Values of band gap and electron affinity are given for 11 films that contain sulfur. All were calculated with LAK in VASP. The crystal structures were relaxed beforehand with r2SCAN.

| crystal | crystal structure | film | band gap (eV) | electron affinity (eV) |
|---|---|---|---|---|
| CuAgS(010) | Cmcm | 13.4 Å | 0.671 | 4.25 |
| NaCrS2(11-20) | R-3m | 7.1 Å | 0.740 | 4.03 |
| HgS(110) | zinc blende | 10.4 Å | 0.893 | 4.95 |
| PbS(11-20) | P6_3mc | 8.2 Å | 1.615 | 3.16 |
| Ga2SeS(110) | Pmn2_1 | 10.4 Å | 1.906 | 3.96 |
| Cd2SeS(100) | Pmn2_1 | 8.4 Å | 2.120 | 4.11 |
| K2S(111) | antifluorite | 12.9 Å | 2.430 | 0.99 |
| Na2S(111) | antifluorite | 3.8 Å | 2.740 | 1.51 |
| Na3SbS4(001) | I-43m | 17.8 Å | 2.753 | 3.86 |
| RbYS2(11-20) | R-3m | 4.1 Å | 3.429 | 2.08 |
| BaCSNCl(010) | P2_1/m | 9.3 Å | 4.614 | 1.39 |

Of all entries, HgS(110) has the largest electron affinity, 4.95 eV, and K2S(111) the smallest electron affinity, 0.99 eV. A larger electron affinity mostly goes with a smaller band gap in this set. Against the trend, RbYS2(11-20), although its electron affinity (2.08 eV) is larger than that of K2S(111) (0.99 eV), has a band gap of 3.429 eV, which is larger than the 2.430 eV of K2S(111).